# Table of crystals that contain silicon with their band gaps

I calculated the band gaps for 13 crystals that contain silicon with PBE, using GPAW with local orbitals, and put the results in the table below. Structural relaxation was done separately, with r2SCAN, before any of these values were calculated. Mean atomic mass is just worked out from the formula, so it isn't a computed result like the other columns.

| crystal | structure | mean atomic mass (u) | band gap (eV) |
|---|---|---|---|
| SiGe3O8 | C2 | 31.16 | 3.9 |
| YInSi2O7 | C2 | 33.81 | 3.7 |
| TiSiSnO6 | P1 | 32.30 | 3.4 |
| SiGeSn2O8 | C2 | 38.84 | 2.7 |
| SiSn3O8 | C2 | 42.68 | 1.2 |
| SiGe2 | P3m1 | 57.78 | 0.6 |
| Si3Ge | Pmn2_1 | 39.22 | 0.5 |
| SrGaSiH | P3m1 | 46.61 | 0.4 |
| Si2Ge3Sn | Imm2 | 65.46 | 0.3 |
| ZrPt3Si2Ge2 | Pm | 109.74 | 0.0 |
| GaSi | I-4m2 | 48.90 | 0.0 |
| ZrRu3Si2Ge2 | Pm | 74.48 | 0.0 |
| HfTi3Si4Ge4 | C2 | 60.41 | 0.0 |

As a rule, a higher mean atomic mass goes along with a smaller band gap in this table, though it doesn't hold for every pair. It doesn't hold for Si2Ge3Sn and GaSi. With 65.46 u against 48.90 u, Si2Ge3Sn has the higher mean atomic mass of the two, yet its band gap (0.3 eV) is larger than that of GaSi (0.0 eV). Compare SiGeSn2O8 (mean atomic mass 38.84 u, band gap 2.7 eV) with Si3Ge (mean atomic mass 39.22 u, band gap 0.5 eV): close in the first, clearly apart in the second. For the 5 crystals that contain oxygen, the mean band gap is 3.0 eV. For all the others it is 0.2 eV.